Here 8 crystals of four elements are listed with minimum optical phonon frequency, mean nearest-neighbour distance and bulk modulus. These values were calculated in the unnamed plane-wave code with PBE+D3(BJ).

```
crystal      structure  min. optical phonon at Γ (cm⁻¹)  mean nearest-neighbour distance (Å)  bulk modulus (GPa)
CrMoSO5             Pm                               41                                1.723                19.5
ZnSiCS             R3m                              114                                1.953                69.1
Ti2Cd2P3Cl3       C2/m                              -76                                2.486                38.0
WSnSeS3           P3m1                               31                                2.525                48.4
WMoTe2S2         P-6m2                               30                                2.567                56.9
Nb2Mo2TeSe7       P3m1                               16                                2.577                52.7
ZrTi2SnTe8        P2/m                               38                                2.796                35.8
AgBiAsI            R3m                               53                                2.879                45.8
```

At 2.879 Å, AgBiAsI has the largest mean nearest-neighbour distance in the table. At the other end stands CrMoSO5, with 1.723 Å. The mean nearest-neighbour distance does not follow the minimum optical phonon frequency in any clear way here.

A negative value in this table stands for an imaginary phonon frequency. An imaginary frequency means that the structure is not stable in this form.